This table contains calculated values of the maximum zone-centre phonon frequency without LO shift and mean nearest-neighbour distance for 8 crystals with the half-Heusler structure. The calculations were made with PET-OMAD-S in UPET.

```
crystal,"max. phonon at Γ, no LO shift (cm⁻¹)",mean nearest-neighbour distance (Å)
LiMgAs,317.7,2.66
AlCuRu,291.6,2.43
LiInSi,285.8,2.69
ScAuSi,269.0,2.65
NbCoPb,239.4,2.59
GaAgC,163.7,2.36
HfInAu,163.5,2.77
GaInPt,159.9,2.67
```

For these crystals, the maximum zone-centre phonon frequency without LO shift shows no clear dependence on the mean nearest-neighbour distance. LiMgAs and GaInPt have nearly the same mean nearest-neighbour distance (2.66 Å and 2.67 Å), but their maximum zone-centre phonon frequency without LO shift differs clearly (317.7 cm⁻¹ and 159.9 cm⁻¹).